## Crystals of space group Cmmm: volume per atom, Debye temperature, Young's modulus and bulk modulus

Listed below are volume per atom, Debye temperature, Young's modulus and bulk modulus of 11 crystals of space group Cmmm. Every value was calculated with PET-MAD-S 1.6 using UPET 0.3.1.

```
crystal,volume per atom (Å³),elastic Debye temperature (K),Young's modulus (GPa),bulk modulus (GPa)
CsPbCl2F,31.18,168.2,29.92,23
In2Ag9Au,18.07,194.7,67.64,81
W2MoSe9,31.46,226.1,63.02,65
AgMo,16.53,273.2,120.59,155
ZrTaSi2,16.98,282.9,103.22,132
W2MoS9,27.26,347.1,97.55,79
ZrTiSi2,16.29,376.8,108.86,113
Sc2BiF9,18.75,379.7,84.09,81
W3S7O2,24.26,407.0,147.00,101
Hf3TiN4,11.16,501.6,342.32,230
W2MoO9,14.90,594.1,271.89,167
```

Of the crystals in the table, Hf3TiN4 has the highest Young's modulus, 342.32 GPa, and CsPbCl2F the lowest Young's modulus, 29.92 GPa. On the whole, the crystals with a higher Young's modulus are also those with a higher bulk modulus, with some exceptions. Compare W3S7O2 with ZrTaSi2: W3S7O2 has the higher Young's modulus, 147.00 GPa against 103.22 GPa, and still its bulk modulus (101 GPa) is lower than that of ZrTaSi2 (132 GPa). Step by step down the group, the Young's modulus goes down: W2MoO9 271.89 GPa, W2MoS9 97.55 GPa, W2MoSe9 63.02 GPa.